Band gaps for a set of crystals that contain scandium

For 10 crystals that contain scandium, the band gaps were calculated with PBEsol, using FLEUR, and are collected in the table that follows. The geometries were not optimized anew: they had been relaxed beforehand with HSE06. The mean atomic mass requires no calculation of the kind described above, since it is fixed by the formula.

| crystal | structure | band gap (eV) | mean atomic mass (u) |
|---|---|---|---|
| Sc2O3 | C2/m | 3.83 | 27.58 |
| ScAuO2 | R-3m | 1.86 | 68.48 |
| YSc2Cu3O6 | C2/m | 2.34 | 38.79 |
| ScCuS2 | I-42d | 1.13 | 43.16 |
| Lu2ScAlO6 | C2/m | 3.83 | 51.79 |
| ScTaSn2O6 | Fm-3m | 1.78 | 55.93 |
| ScAl3N4 | P-43m | 3.16 | 22.74 |
| Sc2Se3 | C2/m | 0.75 | 65.37 |
| ScAuTe2 | R-3m | 0.18 | 124.28 |
| NaScO2 | R-3m | 1.97 | 24.99 |

The band gap and the mean atomic mass tend to move in opposite directions: where the band gap is larger, the mean atomic mass is mostly lower. The tendency does not hold in every case. Compare Lu2ScAlO6 and NaScO2: the former has the larger band gap (3.83 eV against 1.97 eV), but its mean atomic mass is higher (51.79 u against 24.99 u).